Calculated minimum direct gap and volume per atom of crystals of space group R3m that contain selenium

For 14 crystals of space group R3m that contain selenium, the minimum direct gap and volume per atom given here were calculated with PBEsol, using the unnamed plane-wave code. The column giving the mean atomic mass follows from the formula and therefore carries no computational uncertainty.

\begin{tabular}{lrrr}
\hline
crystal & minimum direct gap (eV) & volume per atom (Å³) & mean atomic mass (u) \\
\hline
ZnSe & 1.26 & 22.36 & 72.18 \\
ZnCdSe2 & 0.63 & 25.15 & 83.93 \\
MgPbTeSe & 0.89 & 26.93 & 109.52 \\
Zn3Hg2SeS4 & 0.29 & 22.18 & 80.45 \\
Mg2Zn3Se5 & 1.50 & 23.81 & 63.96 \\
CdPbSeS & 1.20 & 27.72 & 107.66 \\
Mg5Zn3Se8 & 0.47 & 19.52 & 59.34 \\
ZnAlPSe & 1.98 & 21.27 & 50.58 \\
Zn3Cd2SeS4 & 1.14 & 21.96 & 62.82 \\
Cd5SeS4 & 0.66 & 25.35 & 76.93 \\
ZnCd3SeS3 & 1.01 & 24.01 & 72.22 \\
CdSe & 0.51 & 28.13 & 95.69 \\
MgInAsSe & 0.53 & 27.42 & 73.25 \\
Mg2Pb2TeSe3 & 1.08 & 33.80 & 103.44 \\
\hline
\end{tabular}

A tendency can be seen for the volume per atom to be larger in those crystals whose mean atomic mass is higher. An exception is ZnCdSe2 compared with MgInAsSe: its mean atomic mass is higher, 83.93 u against 73.25 u, yet its volume per atom, 25.15 Å³, is smaller than the 27.42 Å³ of MgInAsSe.